The following table gives calculated values for the densities of states near the Fermi level of 14 crystals of four elements. The calculations were carried out in GPAW with MS2. It should be mentioned that the crystal structures were taken from an earlier relaxation with rev-vdW-DF2. We should point out that the mean atomic mass is simply obtained from the formula and was not calculated.

| crystal | DOS within 0.2 eV of the Fermi level (states/eV per atom) | mean atomic mass (u) |
|---|---|---|
| HfPtMoSe6 (R3) | 0.769 | 105 |
| LiTaAuBr6 (R3) | 0.642 | 96 |
| LiTaAuCl6 (R3) | 0.639 | 66 |
| NbMoSe2S2 (P-6m2) | 0.502 | 68 |
| TaWTe2Se2 (P-6m2) | 0.497 | 130 |
| NbWSe2S2 (P3m1) | 0.458 | 83 |
| ZrReSe2S2 (P-6m2) | 0.456 | 83 |
| ReWSe2S2 (P-6m2) | 0.450 | 99 |
| HfReSe2S2 (P-6m2) | 0.394 | 98 |
| InGe2SbTe5 (P3m1) | 0.309 | 113 |
| HfWTe2S2 (P-6m2) | 0.303 | 114 |
| Si2SnPbC2 (P3m1) | 0.284 | 68 |
| Cd2Si2P3I3 (Cm) | 0.158 | 75 |
| AlBAsN (P3m1) | 0.098 | 32 |

The density of states near the Fermi level does not follow the mean atomic mass in any clear way here. If we separate the 3 crystals that contain tantalum from the rest, we find an average density of states near the Fermi level of 0.593 states/eV per atom for this group and 0.380 states/eV per atom for the remaining crystals. The density of states near the Fermi level ranges from 0.098 states/eV per atom for AlBAsN to 0.769 states/eV per atom for HfPtMoSe6. Whether all of these crystals can be made is a question that calculations of this kind do not answer. Some of them exist only on paper.